## Change in volume per atom and distance to the site's neighbours for a set of point defects in crystals that contain calcium

For 12 point defects in crystals that contain calcium, change in volume per atom and distance to the site's neighbours were computed at the MACE-MPA-0 level using MACE and are summarized in the table.

| crystal | crystal structure | defect | change in volume (%) | mean distance to neighbours (Å) |
|---|---|---|---|---|
| Ba2CaOsO6 | Fm-3m | 8.33% N | 1.4 | 1.7262 |
| CaCu2O2 | I4_1/amd | 25% Co | 5.7 | 1.8779 |
| SrCaTi2O6 | I-42m | Sb-doped, cell of 40 atoms | 1.3 | 1.9916 |
| CaSb2O6 | P-31m | 2.08% N | 0.3 | 2.0230 |
| CaCu2O3 | Pmmn | Sc-doped, cell of 48 atoms | −1.6 | 2.1700 |
| Ca2Ga2O5 | Ima2 | Pb-doped, cell of 36 atoms | 5.8 | 2.2411 |
| CaCeZr2O7 | Imma | La-doped, cell of 44 atoms | 3.4 | 2.4574 |
| CaCdGeP2 | P6_3mc | Au-doped, cell of 30 atoms | −0.9 | 2.5004 |
| CaMgC2N4 | C2/m | Na-doped, cell of 32 atoms | 1.0 | 2.5230 |
| CaTa4O11 | P6_322 | Se-doped, cell of 32 atoms | 2.6 | 2.5841 |
| CaO | rock salt | 6.25% Ge | 6.0 | 2.6712 |
| Ca3Hg3As2P | P3 | Te-doped, cell of 27 atoms | 3.7 | 3.3253 |

The data give no consistent trend linking distance to the site's neighbours to change in volume per atom. Crystals that contain oxygen (9 in total) show a mean distance to the site's neighbours of 2.1936 Å, compared with 2.7829 Å for the others.